AM05 calculations in ABINIT 10.8.3 gave the densities of states near the Fermi level listed here for 7 crystals that contain germanium. Relaxation of the structures had been done with r2SCAN, ahead of the calculations listed here. The mean atomic mass was not calculated but followed from the formula.

| crystal | DOS within 0.2 eV of the Fermi level (states/eV per atom) | mean atomic mass (u) |
|---|---|---|
| TiSiGe (Fdd2) | 0.37 | 49.5 |
| GeSn (wurtzite) | 0.04 | 95.7 |
| GeSn (Amm2) | 0.39 | 95.7 |
| GeSn (zinc blende) | 0.04 | 95.7 |
| GeSn (NiAs type) | 0.54 | 95.7 |
| PdPt3Ge4 (Pm) | 0.27 | 122.8 |
| Pt3Ge (Cu3Au type) | 0.39 | 164.5 |

In this set, density of states near the Fermi level and mean atomic mass appeared unrelated.